### Calculated net spin moments per atom for crystals that contain chromium

The table lists the net spin moments per atom of 10 crystals that contain chromium, calculated with PBE in FLEUR. Before these calculations, the structures were relaxed with PBEsol. Unlike the other values, the mean atomic mass comes directly from the formula.

| crystal | structure | net moment per atom (μB) | mean atomic mass (u) |
|---|---|---|---|
| ZnCr2O4 | I4_1/amd | 0.00 | 33.34 |
| CrN | I4/mmm | 0.00 | 33.00 |
| Mn2CrTe3 | C2/m | 0.12 | 90.78 |
| CrB2 | P6/mmm | 0.19 | 24.54 |
| LiCrS2 | P-3m1 | 0.75 | 30.76 |
| LiCrPBr | P3m1 | 0.75 | 42.45 |
| Cr3CN2 | Immm | 0.75 | 32.67 |
| CrFe4SiB2 | I4/mcm | 0.77 | 40.64 |
| CrF2 | P2_1/c | 1.33 | 30.00 |
| CrSb | zinc blende | 1.50 | 86.88 |

The table shows no clear relation between net spin moment per atom and mean atomic mass.